UPET was used to calculate the formation energy and shear modulus of 11 crystals of space group Pm that contain nitrogen with PET-OMat-S, and the results were entered in the table.

```
crystal	formation energy (eV/atom)	shear modulus (GPa)
AlGa3In2N6	-0.410	84.33
ScAl3Ga4N8	-0.980	94.04
YScAlGaN4	-1.233	44.52
Hf5WMo2N8	-1.198	190.49
GaInSbN	0.084	13.85
Al2Ga4P3N3	-0.448	58.41
Al3InP2N2	-0.586	55.98
Zr4Nb2C3N3	-1.253	147.60
Hf3Nb2Mo3N8	-0.934	146.37
HfMoN	-0.866	115.44
Al4SbAs2N	-0.389	37.23
```

The formation energy ranged from -1.253 eV/atom for Zr4Nb2C3N3 to 0.084 eV/atom for GaInSbN. A higher shear modulus mostly went together with a lower formation energy. Not every crystal followed this tendency. HfMoN, with a shear modulus of 115.44 GPa, had a higher shear modulus than YScAlGaN4 (44.52 GPa), yet its formation energy of -0.866 eV/atom was higher than the -1.233 eV/atom of YScAlGaN4. Averaged over the 3 crystals that contain indium, the formation energy was -0.304 eV/atom, and over the rest -0.913 eV/atom.